7 crystals with the hcp structure, each with its density of states near the Fermi level and Fermi velocity. The numbers come from my PBE+SOC calculations in Elk 10.4.9. Structural relaxation was done separately, with PBEsol.

```
crystal,DOS within 0.2 eV of the Fermi level (states/eV per atom),mean Fermi velocity (×10⁵ m/s)
Y,1.948,2.6
Sc,1.936,2.4
Lu,1.646,3.0
Ru,0.784,7.0
Re,0.763,5.3
Os,0.602,7.7
Ag,0.278,13.4
```

A higher Fermi velocity tends to go with a lower density of states near the Fermi level, though not in every case. One exception: Y has a higher Fermi velocity than Sc, 2.6 ×10⁵ m/s against 2.4 ×10⁵ m/s, but its density of states near the Fermi level is higher, 1.948 states/eV per atom against 1.936 states/eV per atom. The Fermi velocity is highest for Ag, with 13.4 ×10⁵ m/s, and lowest for Sc, with 2.4 ×10⁵ m/s.